# Calculated formation energy, shear modulus and transverse speed of sound for crystals that contain nitrogen

9 crystals that contain nitrogen. Columns: formation energy, shear modulus and transverse speed of sound. Values calculated with PET-OMat-S, run in UPET 0.3.1.

| crystal | structure | formation energy (eV/atom) | shear modulus (GPa) | transverse speed of sound (km/s) |
|---|---|---|---|---|
| Si3Pb3N8 | C2 | 0.10 | 57.4 | 2.818 |
| AlWCN | P3m1 | −0.26 | 58.7 | 2.669 |
| ZrHf5N8 | R-3m | −1.70 | 78.7 | 2.845 |
| HfTi2AlN | Cmcm | −1.02 | 95.3 | 3.687 |
| ScInN2 | Amm2 | −0.81 | 108.1 | 4.132 |
| Zr2HfMoN4 | C2/m | −1.45 | 116.0 | 3.546 |
| Zr2HfCrN4 | C2/m | −1.43 | 119.4 | 3.717 |
| Ta3Nb3C2N4 | Cm | −0.84 | 159.8 | 3.895 |
| Ti5Al3N8 | C2/m | −1.49 | 164.5 | 5.820 |

Crystals with a higher transverse speed of sound mostly have a higher shear modulus as well. Exception: ScInN2 has the higher transverse speed of sound (4.132 km/s vs 3.717 km/s for Zr2HfCrN4), but its shear modulus is lower (108.1 GPa vs 119.4 GPa).